Computed distance to the site's neighbours and change in volume per atom across boron-doped crystals

Calculated distance to the site's neighbours and change in volume per atom are given for 12 boron-doped crystals, using HSE06 as implemented in the unnamed plane-wave code.

```
crystal    crystal structure                     defect  mean distance to neighbours (Å)  change in volume (%)
Sc2C               CdI2 type  B-doped, cell of 27 atoms                            2.340                 1.765
Zr3InN2             P6_3/mmc  B-doped, cell of 36 atoms                            2.321                 1.422
WN                   WC type  B-doped, cell of 36 atoms                            2.192                 0.647
Nb2Si3C5                P3m1  B-doped, cell of 40 atoms                            2.076                 0.556
MoN                  WC type  B-doped, cell of 36 atoms                            2.186                 0.446
SiN2                    Pa-3  B-doped, cell of 48 atoms                            1.845                -0.986
Y2Si2O7               P2_1/m  B-doped, cell of 44 atoms                            1.470                -1.101
GeS2                    Fdd2  B-doped, cell of 36 atoms                            1.919                -1.373
InCuSiSe4                I-4  B-doped, cell of 35 atoms                            2.065                -1.552
GaP              zinc blende  B-doped, cell of 54 atoms                            2.082                -1.863
GaSb             zinc blende  B-doped, cell of 32 atoms                            2.347                -2.872
InAs             zinc blende  B-doped, cell of 32 atoms                            2.166                -4.289
```

No clear relation between change in volume per atom and distance to the site's neighbours is apparent in this table. Across the set, change in volume per atom spans -4.289 % (B-doped InAs) to 1.765 % (B-doped Sc2C).